### Crystals of three elements: calculated Debye temperature, elastic constant C44, shear modulus and bulk modulus

The table below lists the Debye temperature, elastic constant C44, shear modulus and bulk modulus of 14 crystals of three elements, all calculated with LDA in VASP.

```json
[
  {"crystal": "Fe2CoNi (P4/mmm)", "elastic Debye temperature (K)": 548, "C44 (GPa)": 168, "shear modulus (GPa)": 120.84, "bulk modulus (GPa)": 221},
  {"crystal": "FeNiPt2 (P4/mmm)", "elastic Debye temperature (K)": 369, "C44 (GPa)": 135, "shear modulus (GPa)": 109.60, "bulk modulus (GPa)": 263},
  {"crystal": "ScAlO3 (R32)", "elastic Debye temperature (K)": 813, "C44 (GPa)": 111, "shear modulus (GPa)": 111.50, "bulk modulus (GPa)": 226},
  {"crystal": "TiNiGe (half-Heusler)", "elastic Debye temperature (K)": 502, "C44 (GPa)": 103, "shear modulus (GPa)": 94.06, "bulk modulus (GPa)": 172},
  {"crystal": "SrMgO2 (R-3m)", "elastic Debye temperature (K)": 528, "C44 (GPa)": 80, "shear modulus (GPa)": 65.23, "bulk modulus (GPa)": 125},
  {"crystal": "AlIn3O6 (R3)", "elastic Debye temperature (K)": 512, "C44 (GPa)": 77, "shear modulus (GPa)": 81.87, "bulk modulus (GPa)": 192},
  {"crystal": "Ga2InN3 (P3m1)", "elastic Debye temperature (K)": 509, "C44 (GPa)": 69, "shear modulus (GPa)": 83.13, "bulk modulus (GPa)": 176},
  {"crystal": "BaPbO3 (cubic perovskite)", "elastic Debye temperature (K)": 388, "C44 (GPa)": 60, "shear modulus (GPa)": 71.90, "bulk modulus (GPa)": 128},
  {"crystal": "LiAlSe2 (R-3m)", "elastic Debye temperature (K)": 386, "C44 (GPa)": 32, "shear modulus (GPa)": 41.85, "bulk modulus (GPa)": 57},
  {"crystal": "NaSbF4 (R-3m)", "elastic Debye temperature (K)": 348, "C44 (GPa)": 27, "shear modulus (GPa)": 28.06, "bulk modulus (GPa)": 63},
  {"crystal": "Al2BiAs (P3m1)", "elastic Debye temperature (K)": 253, "C44 (GPa)": 23, "shear modulus (GPa)": 27.25, "bulk modulus (GPa)": 56},
  {"crystal": "CuScO2 (R-3m)", "elastic Debye temperature (K)": 458, "C44 (GPa)": 18, "shear modulus (GPa)": 47.26, "bulk modulus (GPa)": 162},
  {"crystal": "Li3PSe4 (I-42m)", "elastic Debye temperature (K)": 191, "C44 (GPa)": 16, "shear modulus (GPa)": 8.89, "bulk modulus (GPa)": 32},
  {"crystal": "AlCuRh (half-Heusler)", "elastic Debye temperature (K)": 139, "C44 (GPa)": 7, "shear modulus (GPa)": 7.34, "bulk modulus (GPa)": 163}
]
```

The bulk modulus is highest for FeNiPt2 (263 GPa) and lowest for Li3PSe4 (32 GPa). As a rule, though not in every case, the crystals with a higher bulk modulus are also those with a higher shear modulus.

A counterexample is AlCuRh, whose bulk modulus (163 GPa) is higher than that of LiAlSe2 (57 GPa) but whose shear modulus (7.34 GPa) is lower than the value for LiAlSe2 (41.85 GPa). The same holds for FeNiPt2 relative to Fe2CoNi, where the bulk modulus is higher for FeNiPt2 (263 GPa versus 221 GPa) while the shear modulus is lower for FeNiPt2, at 109.60 GPa against 120.84 GPa. Averaged over the 3 crystals that contain nickel, the bulk modulus is 219 GPa, whereas the remaining crystals average 125 GPa.